The formation energy, lattice parameter a and band gap of 9 crystals of space group P4/nmm that contain fluorine are listed below. They were computed with GPAW, using r2SCAN. The mean atomic mass in the table was not calculated. It is taken from the formula.

```
crystal  formation energy (eV/atom)  mean atomic mass (u)  a (Å)  band gap (eV)
HgHF                         -0.435                  73.5  3.838          0.000
SrHF                         -2.428                  35.9  4.121          3.273
BaAlGeF                      -1.877                  64.0  4.238          0.000
BaZnAsF                      -2.098                  74.2  4.240          0.577
BaGaGeF                      -1.825                  74.7  4.262          0.000
BaMgAsF                      -2.306                  63.9  4.401          1.938
BaCdAsF                      -2.074                  85.9  4.425          1.323
BaHgAsF                      -1.906                 108.0  4.489          0.000
BaIF                         -3.266                  94.4  4.682          4.545
```

The lattice parameter a is largest for BaIF, with 4.682 Å. It is smallest for HgHF, with 3.838 Å. The mean atomic mass and the lattice parameter a tend to rise together. Where the mean atomic mass is higher, the lattice parameter a is mostly larger too. HgHF does not fit the pattern when set beside BaMgAsF. Its mean atomic mass is higher (73.5 u against 63.9 u). Its lattice parameter a is smaller (3.838 Å against 4.401 Å).